Values of change in volume per atom, substitution energy and distance to the site's neighbours are given for 9 iodine-doped crystals. All were obtained from SevenNet-l3i5+D3(BJ) calculations performed with SevenNet.

```
crystal	crystal structure	defect	change in volume (%)	substitution energy (eV)	mean distance to neighbours (Å)
Ga3InS4	P3m1	I-doped, cell of 32 atoms	4.0	0.27	2.91
Mo2Se3S	P3m1	I-doped, cell of 36 atoms	2.6	1.02	2.70
FeSe2	Pnnm	I-doped, cell of 24 atoms	2.5	0.82	2.54
NaAgBr2	R-3m	I-doped, cell of 28 atoms	1.5	0.40	3.03
GaSe	P6_3/mmc	I-doped, +2.4% biaxial strain in the (0001) plane, cell of 32 atoms	1.5	0.19	2.79
Se	P3_221	I-doped, cell of 27 atoms	1.1	-0.28	3.01
W4Te3Se5	P3m1	I-doped, cell of 36 atoms	0.6	0.13	2.72
Ga2CuAgTe2Se2	C2	I-doped, cell of 40 atoms	0.5	-0.18	2.77
Mg3ZnTe4	P-43m	I-doped, cell of 32 atoms	0.4	-0.33	2.98
```

- The substitution energy is highest for I-doped Mo2Se3S, at 1.02 eV, and lowest for I-doped Mg3ZnTe4, at −0.33 eV.
- A larger change in volume per atom tends to accompany a higher substitution energy, though not in every case.
- I-doped Ga3InS4 and I-doped FeSe2 are one exception. I-doped Ga3InS4 has the larger change in volume per atom of the two, 4.0 % compared with 2.5 %, while its substitution energy, 0.27 eV, is lower than that of I-doped FeSe2, 0.82 eV.
- Among the crystals, the 3 that contain tellurium average −0.13 eV in substitution energy, against 0.40 eV for the remainder.

Defect energies are stated for neutral defects, with the pure elements as the reservoir for atoms added or removed.